All maximum atomic spin moment and formation energy values for the 8 crystals that contain fluorine below were calculated in VASP at the PBE+U level.

| crystal | max. spin moment of an atom (μB) | formation energy (eV/atom) |
|---|---|---|
| K3ZnNi2F9 (P6_3/mmc) | 1.8 | −2.71 |
| Cs4ZnCo3F12 (C2) | 2.8 | −2.67 |
| K4MgCo3F12 (C2) | 2.8 | −2.90 |
| Cs2MnCrF10 (Pmc2_1) | 3.0 | −2.85 |
| KMnTl2F6 (P-1) | 3.8 | −2.59 |
| CaMnAgF6 (C2/c) | 3.9 | −2.90 |
| Na2FeHgF7 (Ima2) | 4.4 | −2.51 |
| Ba2Sr2Mn3F14 (P-62m) | 4.7 | −3.65 |

No consistent pattern links the maximum atomic spin moment to the formation energy among the crystals listed. Taken separately, the 4 crystals that contain manganese average −3.00 eV/atom in formation energy, and the rest average −2.70 eV/atom.

It should be kept in mind that calculations like these leave open whether all of the crystals can be made, as some exist only on paper.